Bulk modulus, lattice parameter a and Debye temperature of crystals of the CsCl type

What the table holds is the bulk modulus, lattice parameter a and Debye temperature of 20 crystals of the CsCl type, and every value comes from a PET-MAD-S 1.6 calculation run in UPET.

| crystal | bulk modulus (GPa) | a (Å) | elastic Debye temperature (K) |
|---|---|---|---|
| CsI | 12 | 4.60 | 121.5 |
| CsBr | 14 | 4.32 | 143.9 |
| KBr | 16 | 3.98 | 154.3 |
| CaLi | 16 | 3.98 | 300.1 |
| LaMg | 33 | 3.98 | 205.0 |
| LaCd | 47 | 3.92 | 133.1 |
| LaAg | 51 | 3.80 | 118.2 |
| LaZn | 43 | 3.74 | 170.9 |
| LuHg | 76 | 3.62 | 176.4 |
| LiLu | 51 | 3.55 | 212.9 |
| LiPb | 36 | 3.54 | 135.2 |
| LuAu | 95 | 3.49 | 175.7 |
| LiMg | 26 | 3.43 | 417.1 |
| HfOs | 201 | 3.25 | 318.5 |
| TaMo | 183 | 3.23 | 307.4 |
| ScRu | 129 | 3.19 | 356.1 |
| TiRu | 167 | 3.07 | 470.6 |
| GaRu | 187 | 3.00 | 378.7 |
| AlRh | 174 | 2.98 | 507.5 |
| AlCo | 161 | 2.82 | 694.4 |

Of all the crystals here, AlCo gives the highest Debye temperature, 694.4 K, and LaAg the lowest Debye temperature, 118.2 K. On the whole, lattice parameter a and Debye temperature pull in opposite directions, in the sense that crystals whose lattice parameter a is larger mostly have a lower Debye temperature. One exception is CaLi against LiPb: CaLi has the larger lattice parameter a (3.98 Å against 3.54 Å), yet its Debye temperature is higher, 300.1 K against 135.2 K. On average, the 3 crystals that contain ruthenium come to a Debye temperature of 401.8 K, while the remaining crystals average 252.5 K. A pair worth pointing out is LuAu and LiMg, whose lattice parameter a is nearly equal at 3.49 Å and 3.43 Å while their Debye temperature clearly isn't, at 175.7 K and 417.1 K.